This table lists 10 crystals that contain zinc with their band gap, mean nearest-neighbour distance and density. All values were calculated with PBEsol in VASP.

```json
[
  {"crystal": "ZnCd5Te6 (R3)", "band gap (eV)": 0.73, "mean nearest-neighbour distance (Å)": 2.735, "density (g/cm³)": 5.8},
  {"crystal": "Zn2CdSe3 (Imm2)", "band gap (eV)": 0.86, "mean nearest-neighbour distance (Å)": 2.472, "density (g/cm³)": 5.5},
  {"crystal": "Zn2HgPb (F-43m)", "band gap (eV)": 0.00, "mean nearest-neighbour distance (Å)": 3.029, "density (g/cm³)": 10.4},
  {"crystal": "ZnSn2Pb2Te5 (P4mm)", "band gap (eV)": 0.00, "mean nearest-neighbour distance (Å)": 3.004, "density (g/cm³)": 7.6},
  {"crystal": "VZn2AsO7 (Cm)", "band gap (eV)": 2.56, "mean nearest-neighbour distance (Å)": 1.766, "density (g/cm³)": 4.6},
  {"crystal": "ZnO (P4_2/mmc)", "band gap (eV)": 0.00, "mean nearest-neighbour distance (Å)": 2.004, "density (g/cm³)": 5.7},
  {"crystal": "ZnSn4Te5 (I4/mmm)", "band gap (eV)": 0.00, "mean nearest-neighbour distance (Å)": 2.993, "density (g/cm³)": 6.6},
  {"crystal": "KZn2BCl2O3 (R32)", "band gap (eV)": 3.80, "mean nearest-neighbour distance (Å)": 1.896, "density (g/cm³)": 2.7},
  {"crystal": "Mg2ZnCd2HgO6 (Cm)", "band gap (eV)": 0.15, "mean nearest-neighbour distance (Å)": 2.023, "density (g/cm³)": 6.3},
  {"crystal": "Zn2GeSnAs4 (I-42m)", "band gap (eV)": 0.00, "mean nearest-neighbour distance (Å)": 2.461, "density (g/cm³)": 5.4}
]
```

Averaged over the 4 crystals that contain oxygen, the band gap is 1.63 eV, against 0.27 eV for the rest. Crystals with a higher density mostly have a smaller band gap, though not every pair follows this. Not every pair follows this. ZnCd5Te6 has a higher density than Zn2GeSnAs4, 5.8 g/cm³ against 5.4 g/cm³, yet its band gap is larger: 0.73 eV against 0.00 eV. In the comparison of Mg2ZnCd2HgO6 with ZnO, the tendency breaks down as well. The density is higher for Mg2ZnCd2HgO6 (6.3 g/cm³) than for ZnO (5.7 g/cm³), but the band gap of Mg2ZnCd2HgO6, 0.15 eV, is larger than the 0.00 eV found for ZnO.